This entry collects calculated values of the effective electron mass, minimum direct gap, formation energy and mean nearest-neighbour distance for 12 crystals of four elements. All calculations were carried out in VASP at the optPBE-vdW level.

| crystal | electron mass (mₑ) | minimum direct gap (eV) | formation energy (eV/atom) | mean nearest-neighbour distance (Å) |
|---|---|---|---|---|
| Ba2ScBiO6 (R-3) | 0.552 | 1.566 | -2.681 | 2.2638 |
| B3SbAsP (Cm) | 0.306 | 1.157 | 0.037 | 2.0462 |
| Zn3Be2Se4S (I-4m2) | 0.162 | 1.823 | -0.797 | 2.3537 |
| Zn2AlAuTe4 (I-42m) | 0.052 | 0.512 | -0.382 | 2.6871 |
| Ca2ScBiO6 (R-3) | 0.843 | 2.210 | -2.658 | 2.1606 |
| LaScAu2O4 (C2/m) | 0.488 | 2.453 | -2.362 | 2.0949 |
| ZnAlPSe (R3m) | 0.140 | 1.917 | -0.713 | 2.3987 |
| LaGaAu2O4 (C2/m) | 0.332 | 1.067 | -1.730 | 2.0528 |
| Zn2GaPN4 (I-4) | 0.278 | 2.783 | -0.496 | 1.8060 |
| Sr2ScBiO6 (R-3) | 0.662 | 1.871 | -2.674 | 2.1979 |
| SiBPN4 (R3) | 1.629 | 4.620 | -0.866 | 1.5025 |
| Al3SbAsP (Cm) | 0.354 | 1.060 | -0.473 | 2.4627 |

For most pairs of crystals in the table, the one with the higher formation energy has the smaller effective electron mass. B3SbAsP and ZnAlPSe illustrate that the relation is not strict: B3SbAsP has the higher formation energy of the two (0.037 eV/atom against -0.713 eV/atom), yet the larger effective electron mass (0.306 mₑ against 0.140 mₑ). For Ca2ScBiO6 0.843 mₑ, Sr2ScBiO6 0.662 mₑ, Ba2ScBiO6 0.552 mₑ, which differ only by one element moving down a group of the periodic table, the effective electron mass is smaller at each successive step. Among the crystals listed, SiBPN4 has the largest effective electron mass, at 1.629 mₑ, and Zn2AlAuTe4 the smallest, at 0.052 mₑ.